Computed values of transverse speed of sound, elastic constant C44 and elastic constant C33: crystals that contain phosphorus

Values of transverse speed of sound, elastic constant C44 and elastic constant C33 are given for 9 crystals that contain phosphorus. All were calculated with PET-MAD-S 1.6 in UPET.

| crystal | structure | transverse speed of sound (km/s) | C44 (GPa) | C33 (GPa) |
|---|---|---|---|---|
| K2Pb2SbP | P3m1 | 1.724 | 18 | 38 |
| Al3In3Sb5P | P3m1 | 2.241 | 22 | 100 |
| InTlPN | R3m | 2.082 | 26 | 162 |
| BaPH | R3m | 2.380 | 29 | 51 |
| Al3SbPN | P3m1 | 2.724 | 32 | 189 |
| Ga4InAsP4 | R3m | 3.071 | 37 | 151 |
| Ga2SbP | P-4m2 | 2.737 | 48 | 97 |
| Al3As2P | I-4m2 | 3.590 | 55 | 109 |
| Al2AsP | P-4m2 | 3.777 | 57 | 112 |

Crystals with a higher elastic constant C44 tend to have a higher transverse speed of sound. The tendency does not hold in every case. Compare InTlPN and Al3In3Sb5P: the former has the higher elastic constant C44 (26 GPa against 22 GPa), but its transverse speed of sound is lower (2.082 km/s against 2.241 km/s).